Computed electron affinity, surface energy, band gap and ionisation energy of films that contain nitrogen

For 8 films that contain nitrogen, the table gives the electron affinity, surface energy, band gap and ionisation energy. The values come from calculations with LDA, carried out in VASP 6.6.1.

```
crystal	crystal structure	film	electron affinity (eV)	surface energy (J/m²)	band gap (eV)	ionisation energy (eV)
SiGeN2O(100)	P2_1	14.3 Å	3.904	1.940	3.125	7.0
BN(11-20)	wurtzite	7.7 Å	3.030	2.831	3.824	6.9
Ge2SiN4(010)	P2_1/m	7.5 Å	5.197	2.599	0.950	6.1
Ga3AlN4(010)	Cm	6.3 Å	3.992	2.212	2.114	6.1
GaAlN2(11-20)	P3m1	9.4 Å	3.657	2.335	2.400	6.1
GaInN2(11-20)	P3m1	8.3 Å	4.881	1.572	0.786	5.7
AlN(110)	zinc blende	4.6 Å	3.768	2.720	1.624	5.4
YN(001)	rock salt	7.2 Å	3.281	1.255	0.151	3.4
```

Of all crystals in the table, BN(11-20) has the largest band gap, at 3.824 eV. The smallest band gap belongs to YN(001), at 0.151 eV. The ionisation energy broadly follows the band gap. BN(11-20) and SiGeN2O(100) form an exception. The band gap of BN(11-20) (3.824 eV) is larger than that of SiGeN2O(100) (3.125 eV). Even so, the ionisation energy of BN(11-20) (6.9 eV) is lower than that of SiGeN2O(100) (7.0 eV).